Table: change in volume per atom and maximum atomic spin moment of point defects in crystals that contain zirconium

Below: change in volume per atom and maximum atomic spin moment for 11 point defects in crystals that contain zirconium, as calculated with PBEsol in Quantum ESPRESSO.

```
crystal       crystal structure                      defect  change in volume (%)  max. spin moment of an atom (μB)
ZrTiO4                   Pmc2_1                     6.25% P                 -7.60                             0.434
ZrN                   rock salt                     6.25% V                 -1.43                             1.009
ZrO2                   I4_1/amd  Nb-doped, cell of 30 atoms                 -0.79                             0.336
Zr3Ta3Mo2Si4               Amm2  Mn-doped, cell of 24 atoms                 -0.34                             2.681
Ba2ZrTiO6                  P4mm   N-doped, cell of 40 atoms                  0.17                             0.498
Sr2ZrTiO6                  I4/m                     4.17% N                  0.54                             0.450
ZrSiGeSnO8                   Pm                     6.25% N                  0.99                             0.625
ZrCo2               cubic Laves  Al-doped, cell of 24 atoms                  1.48                             0.001
Zr3HfO8                   P-4m2                     16.7% Y                  1.98                             0.097
Ba2ZrPbO6                  I4/m                     16.7% N                  2.22                             0.650
ZrHfSi2O8                    Cm                       25% V                  2.63                             0.669
```

- No clear relation between the change in volume per atom and the maximum atomic spin moment was seen in this table.
- The 3 crystals that contain titanium had a mean change in volume per atom of -2.30 %. The others had a mean of 0.84 %.
- ZrHfSi2O8 with 25% V came out with the largest change in volume per atom (2.63 %), while ZrTiO4 with 6.25% P had the smallest change in volume per atom (-7.60 %).